For 10 films that contain platinum I calculated surface energy and mean nearest-neighbour distance with PET-MAD-S 1.6. The runs were done in UPET 0.3.1, and the results are in the table.

```
crystal,crystal structure,film,surface energy (J/m²),mean nearest-neighbour distance (Å)
PdPtSi2(010),Pmc2_1,18.0 Å,2.033,2.41
CuPt(100),C2/m,10.6 Å,1.990,2.55
PtSi(001),Pnma,11.8 Å,1.587,2.43
TiPtSi2(100),Pmn2_1,3.6 Å,1.405,2.39
Ga3Pt2(0001),P-3m1,20.9 Å,1.247,2.54
HgPt3(111),Cu3Au type,6.9 Å,1.212,2.79
YPtSb(110),half-Heusler,11.5 Å,1.200,2.77
SrPtSi(001),P2_13,9.7 Å,1.153,2.57
InAuPdPt(110),Pmm2,9.5 Å,1.070,2.77
PtTe(10-11),R-3m,10.1 Å,0.798,2.59
```

The mean nearest-neighbour distance of HgPt3(111) is the largest in the set (2.79 Å), and that of TiPtSi2(100) is the smallest (2.39 Å). Crystals with a larger mean nearest-neighbour distance tend to have a lower surface energy, though not without exceptions. HgPt3(111) and PtTe(10-11) do not fit the tendency. The mean nearest-neighbour distance of HgPt3(111) is larger (2.79 Å against 2.59 Å), while its surface energy is higher (1.212 J/m² against 0.798 J/m²).